# Carbon-doped crystals: maximum gap near the Fermi level, change in volume per atom and distance to the site's neighbours

The numbers below are calculated, not measured: maximum gap near the Fermi level, change in volume per atom and distance to the site's neighbours for 12 carbon-doped crystals, obtained with r2SCAN+rVV10 in the unnamed plane-wave code.

```
crystal,crystal structure,defect,max. gap near the Fermi level (eV),change in volume (%),mean distance to neighbours (Å)
InSe,P-6m2,"C-doped, cell of 32 atoms",0.38,-2.50,2.167
Al2AsP,P3m1,"C-doped, cell of 48 atoms",1.43,-2.19,2.026
BP,R3m,"C-doped, cell of 50 atoms",0.96,-2.19,1.552
SnS2,Fd-3m,"C-doped, cell of 24 atoms",0.51,-0.47,2.224
GaAlN2,P3m1,"C-doped, cell of 48 atoms",2.37,0.54,1.948
BN,P-6m2,"C-doped, cell of 48 atoms",3.09,0.55,1.509
Si3N4,P6_3/m,"C-doped, cell of 42 atoms",2.77,0.97,1.808
Sc2InN3,P-3m1,"C-doped, cell of 24 atoms",1.07,1.03,2.287
SiO2,P4_2/mnm,"C-doped, cell of 48 atoms",3.43,1.26,1.892
ZrSiO4,I4_1/amd,"C-doped, cell of 36 atoms",1.80,1.31,1.778
PbTiO3,P4mm,"C-doped, cell of 30 atoms",0.79,1.35,2.038
SrTiO3,cubic perovskite,"C-doped, cell of 40 atoms",0.50,1.35,2.043
```

The largest maximum gap near the Fermi level in the table belongs to C-doped SiO2 (3.43 eV). The smallest belongs to C-doped InSe (0.38 eV). Looking down the columns, crystals with a larger distance to the site's neighbours usually show a smaller maximum gap near the Fermi level. C-doped GaAlN2 and C-doped BP go against the trend. The distance to the site's neighbours is larger for C-doped GaAlN2 (1.948 Å versus 1.552 Å), but the maximum gap near the Fermi level of C-doped GaAlN2 (2.37 eV) is larger than that of C-doped BP (0.96 eV). Likewise, C-doped Sc2InN3 does not follow the pattern when compared with C-doped SrTiO3. Its distance to the site's neighbours is larger, at 2.287 Å against 2.043 Å, while its maximum gap near the Fermi level, at 1.07 eV, is larger than that of C-doped SrTiO3, which is 0.50 eV. If you take the 3 entries that contain silicon, their maximum gap near the Fermi level averages 2.67 eV. For the others the average is 1.23 eV.